Calculated change in volume per atom, gap between filled and empty levels and substitution energy of lead-doped crystals that contain oxygen

Below are the calculated change in volume per atom, gap between filled and empty levels and substitution energy of 10 lead-doped crystals that contain oxygen. All values come from r2SCAN+rVV10 calculations in the unnamed plane-wave code.

| crystal | crystal structure | defect | change in volume (%) | gap between filled and empty levels (eV) | substitution energy (eV) |
|---|---|---|---|---|---|
| ZnGa2O4 | spinel | Pb-doped, cell of 28 atoms | 5.1 | 0.00 | 4.832 |
| Ba2In2O5 | Ima2 | Pb-doped, cell of 36 atoms | 2.0 | 0.00 | 2.429 |
| ScTaO4 | P2/c | Pb-doped, cell of 24 atoms | 3.5 | 0.00 | 8.160 |
| ScGa2InO6 | P-3m1 | Pb-doped, cell of 30 atoms | 5.0 | 0.00 | 4.239 |
| BaCu2O2 | I4_1/amd | Pb-doped, cell of 30 atoms | 3.7 | 0.00 | 1.129 |
| SrSc2O4 | Cmcm | Pb-doped, cell of 42 atoms | 2.2 | 0.26 | 7.941 |
| La2O3 | P-3m1 | Pb-doped, cell of 45 atoms | -0.1 | 0.50 | 7.175 |
| TaNO | C2/m | Pb-doped, cell of 48 atoms | 1.7 | 0.69 | 8.617 |
| Ba3MoO6 | C2/m | Pb-doped, cell of 40 atoms | -1.2 | 1.60 | 3.593 |
| Ba3HfTi2O9 | Pmm2 | Pb-doped, cell of 30 atoms | -0.3 | 2.74 | 4.496 |

Crystals with a larger gap between filled and empty levels mostly have a smaller change in volume per atom. Pb-doped SrSc2O4 does not follow this tendency: its gap between filled and empty levels is larger than that of Pb-doped Ba2In2O5 (0.26 eV compared with 0.00 eV), yet its change in volume per atom is larger (2.2 % compared with 2.0 %). The 3 crystals that contain scandium have a mean change in volume per atom of 3.6 %. For the others, the mean is 1.6 %. Only neutral defects are considered, and their energies assume exchange of atoms with the pure elements.